The following table collects calculated minimum direct gap and energy above the bulk for 10 sheets that contain hafnium. We obtain them with LDA in SIESTA 5.4.2.

| crystal | form | minimum direct gap (eV) | energy above the bulk (J/m²) |
|---|---|---|---|
| HfPtTe2Se2 | single layer | 0.66 | 0.377 |
| ZrHfSe4 | single layer | 0.35 | 0.315 |
| Zr2HfSe6 | 2 layers | 1.08 | 0.269 |
| HfSe2 | 3 layers | 1.28 | 0.314 |
| ZrHfS4 | 4 layers | 0.75 | 0.258 |
| HfBrN | 3 layers | 2.31 | 0.154 |
| Hf2BrN2Cl | 2 layers | 2.09 | 0.212 |
| HfSnO3 | single layer | 3.83 | 0.277 |
| HfTiAs2Br2 | 2 layers | 0.61 | 0.354 |
| HfS3 | 2 layers | 0.85 | 0.296 |

The minimum direct gap ranges from 0.35 eV for ZrHfSe4 to 3.83 eV for HfSnO3. As a rule, the energy above the bulk is lower where the minimum direct gap is larger. Compare HfSe2 with ZrHfS4: the minimum direct gap is 1.28 eV for HfSe2 and 0.75 eV for ZrHfS4, while the energy above the bulk is 0.314 J/m² and 0.258 J/m². So the crystal with the larger minimum direct gap here has the higher energy above the bulk.